Calculated surface energy and mean nearest-neighbour distance of films that contain cobalt

The following table contains the calculated surface energy and mean nearest-neighbour distance for 10 films that contain cobalt. All values were obtained with PET-OMat-S in UPET.

```
crystal           crystal structure    film  surface energy (J/m²)  mean nearest-neighbour distance (Å)
CoAg(11-20)                 WC type   4.1 Å                   1.15                                 2.47
Al2CoCu(100)                 Pmn2_1   4.1 Å                   1.37                                 2.43
MgCo2(10-10)               P6_3/mmc   8.2 Å                   1.57                                 2.46
InFeCo2(110)                Heusler   6.2 Å                   1.59                                 2.53
Co2NiSiGe(11-20)              P-6m2   7.6 Å                   1.61                                 2.32
FeCo2Si(110)                Heusler   7.9 Å                   1.89                                 2.38
Co2C(100)                      Pnnm  10.8 Å                   2.25                                 1.89
FeCo(110)                 CsCl type   8.0 Å                   2.32                                 2.42
MnCo(10-10)                    R-3m   5.6 Å                   2.66                                 2.40
VCoSi(100)                     Pnma   5.9 Å                   3.03                                 2.31
```

The highest surface energy in the set belonged to VCoSi(100), at 3.03 J/m², while CoAg(11-20) had the lowest surface energy, at 1.15 J/m². A tendency was seen for the mean nearest-neighbour distance to be smaller in crystals with a higher surface energy. For FeCo(110) and Co2NiSiGe(11-20), the relation was reversed: FeCo(110) had the higher surface energy (2.32 J/m², compared with 1.61 J/m²), yet its mean nearest-neighbour distance (2.42 Å) was larger than that of Co2NiSiGe(11-20) (2.32 Å).